The elastic constant C44, shear modulus and elastic constant C13 of crystals that contain manganese

The table below lists the elastic constant C44, shear modulus and elastic constant C13 of 12 crystals that contain manganese, all calculated with MACE-MPA-0 in MACE 0.3.16.

| crystal | structure | C44 (GPa) | shear modulus (GPa) | C13 (GPa) |
|---|---|---|---|---|
| BaMnBiP | I4/mmm | 23 | 25.09 | 16 |
| Li2MnSnS4 | I-42m | 22 | 17.24 | 31 |
| Mn5CuSe6 | R-3 | 17 | 19.29 | 37 |
| Mn6SiGeC2 | P4/mmm | 49 | 64.33 | 47 |
| Mn3Ga2Co3 | R-3m | 46 | 48.68 | 55 |
| Mn3MoGe4 | R3 | 72 | 67.30 | 56 |
| Mn2NiPdSb2 | R3m | 36 | 36.39 | 71 |
| Mn2GaCo4Si | R-3m | 87 | 101.13 | 86 |
| V3Mn3Ga2N2 | P-4m2 | 67 | 73.85 | 96 |
| MnFeNi9Pt | P3m1 | 80 | 94.07 | 119 |
| MnAl2B6 | R-3m | 54 | 92.67 | 141 |
| MnCoNi9Pt | P4mm | 128 | 98.24 | 160 |

Look down the table and a trend appears: crystals whose elastic constant C13 is higher usually have a shear modulus that is higher. Compare MnAl2B6 with Mn2GaCo4Si. MnAl2B6 has a higher elastic constant C13, 141 GPa against 86 GPa, and still its shear modulus, at 92.67 GPa, is lower than that of Mn2GaCo4Si, at 101.13 GPa. MnCoNi9Pt has the highest elastic constant C13 in the table, at 160 GPa, and BaMnBiP the lowest, at 16 GPa.